## Calculated minimum optical phonon frequency and band gap of crystals of space group I-4m2

For 8 crystals of space group I-4m2, minimum optical phonon frequency and band gap were computed at the LDA level using SIESTA and are summarized in the table.

```json
[
  {"crystal": "MgScTe2I", "min. optical phonon at Γ (cm⁻¹)": -38.88, "band gap (eV)": 0.71},
  {"crystal": "In3SbP2", "min. optical phonon at Γ (cm⁻¹)": 42.94, "band gap (eV)": 0.00},
  {"crystal": "AlIn2SbP2", "min. optical phonon at Γ (cm⁻¹)": 43.66, "band gap (eV)": 0.47},
  {"crystal": "In3AsP2", "min. optical phonon at Γ (cm⁻¹)": 54.78, "band gap (eV)": 0.27},
  {"crystal": "Al2CuAsTe2", "min. optical phonon at Γ (cm⁻¹)": 54.81, "band gap (eV)": 0.92},
  {"crystal": "Al2CuAsSe2", "min. optical phonon at Γ (cm⁻¹)": 61.53, "band gap (eV)": 0.80},
  {"crystal": "Al2CuAsS2", "min. optical phonon at Γ (cm⁻¹)": 74.54, "band gap (eV)": 1.01},
  {"crystal": "Al3AsN2", "min. optical phonon at Γ (cm⁻¹)": 131.64, "band gap (eV)": 0.00}
]
```

The highest minimum optical phonon frequency is found for Al3AsN2, the lowest minimum optical phonon frequency for MgScTe2I. Minimum optical phonon frequency and band gap show no systematic correlation here. The minimum optical phonon frequency decreases steadily in the series Al2CuAsS2 74.54 cm⁻¹, Al2CuAsSe2 61.53 cm⁻¹, Al2CuAsTe2 54.81 cm⁻¹. Convention: imaginary phonon frequencies appear as negative numbers in the table. Any such value signals that the structure is not stable as given.